Formation energy, Debye temperature and shear modulus across a set of crystals of four elements

Each row of the table is one of 11 crystals of four elements, and the columns give the formation energy, Debye temperature and shear modulus. These values were obtained by calculation with PET-OMAD-S in UPET 0.3.1.

```
crystal	formation energy (eV/atom)	elastic Debye temperature (K)	shear modulus (GPa)
Nb2SbPS2 (Cm)	-0.78	355.5	48.5
ZnSiAsP (I2_12_12_1)	-0.24	410.8	47.1
TiSn3Se4S4 (C2/m)	-0.57	245.1	22.5
Al3Ga2Sb4As (Imm2)	-0.15	271.0	28.8
AlGaCdS4 (I-4)	-0.84	298.7	23.2
AlCuAgPt (P4/mmm)	-0.40	305.3	56.4
Ca4In4Sb3As (R3m)	-0.58	255.3	28.6
Tl2Bi2TeSe3 (Cm)	-0.38	156.5	17.7
Y2Al3Ga3N8 (Pm)	-1.08	652.6	103.0
Li2Cd4AuPt (R3m)	-0.31	172.7	18.2
AlGaIn4P6 (Cm)	-0.28	324.6	33.9
```

A crystal with a higher Debye temperature will, more often than not, also have a higher shear modulus. ZnSiAsP and AlCuAgPt run against this tendency. ZnSiAsP has the higher Debye temperature of the two (410.8 K and 305.3 K), while its shear modulus is lower (47.1 GPa and 56.4 GPa). Of all the crystals listed, Y2Al3Ga3N8 has the highest shear modulus and Tl2Bi2TeSe3 the lowest shear modulus, with 103.0 GPa and 17.7 GPa.